We calculated elastic constant C44 and minimum direct gap for 15 crystals of space group P4/mmm. The runs used PBE in VASP. Results are in the table. Mean atomic mass is included for reference. It is derived from the formula alone.

```
crystal    mean atomic mass (u)  C44 (GPa)  minimum direct gap (eV)
BaSrF4                    50.16      24.57                    6.548
NaLaHf2O6                 61.49      63.60                    3.707
SrHf2SnO6                 65.93      71.00                    2.985
KHf2BiO6                  70.11      69.62                    2.767
RbNaTa2O6                 56.64      68.77                    2.296
Yb2SO                     98.54      44.71                    2.142
NaLaSn2O6                 49.53      61.18                    1.888
CsRbAu2                  153.08       6.61                    1.757
Ca2NbAlO6                 29.60      82.70                    1.719
CsKAu2                   141.49       6.88                    1.444
Mg2TeS                    52.07      35.98                    1.223
CaPbS2                    77.85      21.96                    0.772
SnPb3Te4                 156.34      14.60                    0.431
NaLaPI                    79.94      13.24                    0.331
Pb2TeS                   143.51      15.17                    0.149
```

In most cases, a higher elastic constant C44 goes with a lower mean atomic mass. An exception: KHf2BiO6 has a higher elastic constant C44 than BaSrF4 (69.62 GPa, 24.57 GPa), but a higher mean atomic mass (70.11 u, 50.16 u). Compare also SrHf2SnO6 with NaLaSn2O6. The elastic constant C44 is higher for SrHf2SnO6 (71.00 GPa) than for NaLaSn2O6 (61.18 GPa). The mean atomic mass does not follow. It is higher for SrHf2SnO6 (65.93 u) than for NaLaSn2O6 (49.53 u). The elastic constant C44 ranges from 6.61 GPa for CsRbAu2 to 82.70 GPa for Ca2NbAlO6.